Calculated ionisation energy, electron affinity and surface energy for films that contain cadmium

The table lists the ionisation energy, electron affinity and surface energy of 9 films that contain cadmium, calculated with LDA in CP2K.

```
crystal,crystal structure,film,ionisation energy (eV),electron affinity (eV),surface energy (J/m²)
CdCl2(001),Pnnm,9.7 Å,7.38,5.06,0.48
CdZnS2(11-20),R3m,7.9 Å,6.19,4.18,0.49
Zn3Cd2Se2S3(11-20),R3m,3.9 Å,6.07,3.56,0.40
CdS(10-10),NiAs type,13.2 Å,5.91,5.37,0.69
ZnCdSe2(11-20),P3m1,8.3 Å,5.87,4.12,0.38
Cd2TeSe(11-20),P3m1,4.5 Å,5.83,3.55,0.30
CdSe(110),zinc blende,10.8 Å,5.72,4.55,0.43
CdHgSeS(11-20),R3m,8.4 Å,5.65,4.67,0.37
Cd2HgTe2Se(11-20),P3m1,9.0 Å,5.35,4.22,0.30
```

A higher surface energy tends to go with a higher ionisation energy. Compare CdS(10-10) with CdCl2(001): CdS(10-10) has the higher surface energy (0.69 J/m² versus 0.48 J/m²) but the lower ionisation energy (5.91 eV versus 7.38 eV). The ionisation energy ranges from 5.35 eV for Cd2HgTe2Se(11-20) to 7.38 eV for CdCl2(001).